# Crystals that contain barium compared by shear modulus, band gap, bulk modulus and Debye temperature

The table below holds calculated values of shear modulus, band gap, bulk modulus and Debye temperature for 13 crystals that contain barium. All of them come from HSE06 runs in the unnamed plane-wave code.

| crystal | structure | shear modulus (GPa) | band gap (eV) | bulk modulus (GPa) | elastic Debye temperature (K) |
|---|---|---|---|---|---|
| BaCaAlRuO6 | F-43m | 109.46 | 1.828 | 185 | 636.68 |
| BaSrZrPdO6 | F-43m | 101.62 | 3.043 | 174 | 552.36 |
| Ba2TaGaO6 | Fm-3m | 91.64 | 5.577 | 172 | 479.22 |
| Ba4CaO5 | I4/m | 40.03 | 3.521 | 77 | 326.99 |
| BaMgAl3 | I-4m2 | 37.74 | 0.000 | 48 | 384.27 |
| BaSrO2 | P-3m1 | 37.01 | 4.038 | 81 | 318.93 |
| BaCa3Sb2O | I4mm | 26.02 | 1.390 | 38 | 265.35 |
| BaCaLi2Bi2 | P-3m1 | 25.63 | 0.694 | 32 | 224.66 |
| BaSrCa2Sb2O | Imm2 | 24.84 | 1.348 | 38 | 250.17 |
| BaSrLi2Bi2 | P-3m1 | 24.08 | 1.005 | 30 | 211.98 |
| BaSr2CaSb2O | I4mm | 23.95 | 1.511 | 36 | 237.67 |
| Ba2SrCaLi4Bi4 | C2/m | 23.50 | 0.786 | 31 | 212.41 |
| BaMgSi3 | I-4m2 | 14.58 | 0.000 | 52 | 237.89 |

The shear modulus ranges from 14.58 GPa for BaMgSi3 to 109.46 GPa for BaCaAlRuO6. Crystals with a higher shear modulus mostly have a higher Debye temperature as well. BaSrLi2Bi2 breaks the pattern relative to BaMgSi3. Its shear modulus is higher (24.08 GPa against 14.58 GPa), and still its Debye temperature is lower (211.98 K against 237.89 K).